Using VASP 6.6.1 and r2SCAN, the volume per atom, band gap and density were calculated for 10 crystals that contain lead, as listed in the table below. The column for the mean atomic mass is taken from the formula rather than from the calculations.

```
crystal      structure  volume per atom (Å³)  mean atomic mass (u)  band gap (eV)  density (g/cm³)
SiPbC2          P6_3mc                 14.27                 64.83          0.842             7.54
IrPb              R-3m                 19.80                199.71          0.000            16.75
Ca3PbSe4          Pmmm                 27.23                 80.41          2.237             4.90
Y5Pb3         P6_3/mcm                 29.40                133.27          0.000             7.53
SnPb             I-4m2                 30.09                162.95          0.000             8.99
SrYPb6           Fm-3m                 29.91                177.47          0.000             9.85
Ba4Sn5PbO15     P4/mmm                 14.03                 63.60          1.676             7.53
Pb8SeS7           P2/m                 27.01                122.56          0.665             7.53
Si4Ge4SnPb3         Cm                 26.69                 95.26          0.000             5.93
Pb5Se4S           Immm                 28.92                138.39          0.672             7.95
```

The band gap mostly falls as the mean atomic mass rises. It does not hold for Pb5Se4S and Si4Ge4SnPb3. Here the crystal with the higher mean atomic mass, Pb5Se4S (138.39 u against 95.26 u), is also the one whose band gap is larger (0.672 eV against 0.000 eV). Averaged over the 3 crystals that contain selenium, the band gap is 1.191 eV. For the rest it is 0.360 eV.